Point defects in crystals that contain nitrogen: calculated density of states near the Fermi level and distance to the site's neighbours

The values in the table below are the density of states near the Fermi level and distance to the site's neighbours of 8 point defects in crystals that contain nitrogen, calculated with r2SCAN using VASP.

\begin{tabular}{lrrrr}
\hline
crystal & crystal structure & defect & DOS within 0.4 eV of the Fermi level (states/eV per atom) & mean distance to neighbours (Å) \\
\hline
TaVWN3 & P-6 & 16.7\% Nb & 0.52 & 2.1458 \\
TaRuN & P4/nmm & As-doped, cell of 24 atoms & 0.52 & 2.7739 \\
TaMoN2 & Pmm2 & 25\% O & 0.49 & 2.2699 \\
W2MoN3 & P-62c & Sn-doped, cell of 36 atoms & 0.43 & 2.4375 \\
HfNb2Mo3N6 & P-6m2 & 16.7\% C & 0.38 & 2.1808 \\
Ta2N & P-31m & 16.7\% Sb & 0.32 & 2.5967 \\
HfTa2Nb4N7 & C2/m & Bi-doped, cell of 42 atoms & 0.29 & 2.3626 \\
Ga4As3N & Cm & 16.7\% Ge & 0.15 & 2.4647 \\
\hline
\end{tabular}

As-doped TaRuN comes out with the largest distance to the site's neighbours in the table (2.7739 Å), and TaVWN3 with 16.7% Nb with the smallest distance to the site's neighbours (2.1458 Å). The distance to the site's neighbours and the density of states near the Fermi level do not seem to be connected in any obvious way here.